Point defects in crystals that contain sulfur compared by substitution energy and distance to the site's neighbours

In this section we look at 11 point defects in crystals that contain sulfur, whose substitution energy and distance to the site's neighbours were calculated with PBEsol in GPAW and are given in the table below.

```
crystal     crystal structure                             defect  substitution energy (eV)  mean distance to neighbours (Å)
In2CuS4                spinel         Mn-doped, cell of 28 atoms                     -0.41                             2.36
Hf3Se5S                     –  Te-doped, sheet, cell of 36 atoms                      1.27                             2.87
Ge2TeS                     Cm         Al-doped, cell of 36 atoms                     -0.42                             2.70
CdS                 rock salt         Hg-doped, cell of 32 atoms                      0.99                             2.72
ZrSn3S8                  R-3m          P-doped, cell of 24 atoms                      1.96                             2.57
GeBi2Te2S2                  –  Br-doped, sheet, cell of 28 atoms                      0.36                             3.13
Al2CuS4                     –  Ge-doped, sheet, cell of 28 atoms                      1.90                             2.49
MoTeS                       –  Bi-doped, sheet, cell of 36 atoms                      1.37                             2.86
Ba3Sc2S6               I4/mmm         La-doped, cell of 33 atoms                      0.33                             3.39
Cd2SeS                   R-3m         As-doped, cell of 28 atoms                      1.83                             2.74
As2S3                       –  Cl-doped, sheet, cell of 20 atoms                      0.02                             2.76
```

Within this set of crystals, the distance to the site's neighbours and the substitution energy vary without any clear connection between them. Compare Al-doped Ge2TeS with Hg-doped CdS: their distance to the site's neighbours is almost the same, 2.70 Å against 2.72 Å, while their substitution energy stands well apart, -0.42 eV against 0.99 eV. In the table, P-doped ZrSn3S8 has the highest substitution energy and Al-doped Ge2TeS the lowest, with values of 1.96 eV and -0.42 eV respectively. Here the defects are neutral, and any atoms added or removed are exchanged with the pure elements when computing their energies.